# Calculated net spin moment per atom, Fermi velocity, density of states near the Fermi level and degree of spin polarisation near the Fermi level for crystals that contain palladium

We calculated the net spin moment per atom, Fermi velocity, density of states near the Fermi level and degree of spin polarisation near the Fermi level of 13 crystals that contain palladium with r2SCAN. The runs were done in VASP. The table below collects the results. We used structures relaxed previously with PBEsol. Such calculations leave open whether each of these crystals can be made. Some are so far known only on paper.

| crystal | net moment per atom (μB) | mean Fermi velocity (×10⁵ m/s) | DOS within 0.2 eV of the Fermi level (states/eV per atom) | degree of spin polarisation (%) |
|---|---|---|---|---|
| Ni3Pd (P-6m2) | 0.6 | 2.2 | 1.7 | 82 |
| NiPd (Pmmn) | 0.6 | 2.8 | 1.2 | 79 |
| CoNiPd (P3m1) | 1.0 | 3.5 | 1.0 | 72 |
| Co2Pd (Immm) | 1.4 | 3.2 | 1.0 | 76 |
| FeCo2Pd (Pmmm) | 1.7 | 3.2 | 0.9 | 68 |
| Co3Pd (Pmmm) | 1.5 | 3.5 | 0.8 | 69 |
| Fe2Pd (I4/mmm) | 2.1 | 3.7 | 0.8 | 65 |
| MnCoNiPd (P4mm) | 1.7 | 3.1 | 0.7 | 62 |
| NiPd (R-3m) | 0.6 | 4.8 | 0.6 | 52 |
| AlFePdRh (Pmmm) | 0.9 | 3.8 | 0.6 | 46 |
| FeCoAuPd (Pmmm) | 1.4 | 3.9 | 0.6 | 65 |
| FeCoPdPt (Pmmm) | 1.5 | 5.1 | 0.4 | 30 |
| Mn2CoPd (P4/mmm) | 2.3 | 5.1 | 0.3 | 38 |

The density of states near the Fermi level spans from 0.3 states/eV per atom for Mn2CoPd to 1.7 states/eV per atom for Ni3Pd. In most cases, the crystals with a higher degree of spin polarisation near the Fermi level also have a higher density of states near the Fermi level. FeCoAuPd and MnCoNiPd form an exception. FeCoAuPd leads in degree of spin polarisation near the Fermi level, with 65 % against 62 %. Its density of states near the Fermi level is lower nonetheless, with 0.6 states/eV per atom against 0.7 states/eV per atom. Averaged over the 5 crystals that contain nickel, the density of states near the Fermi level is 1.0 states/eV per atom. The other crystals give a mean of 0.7 states/eV per atom.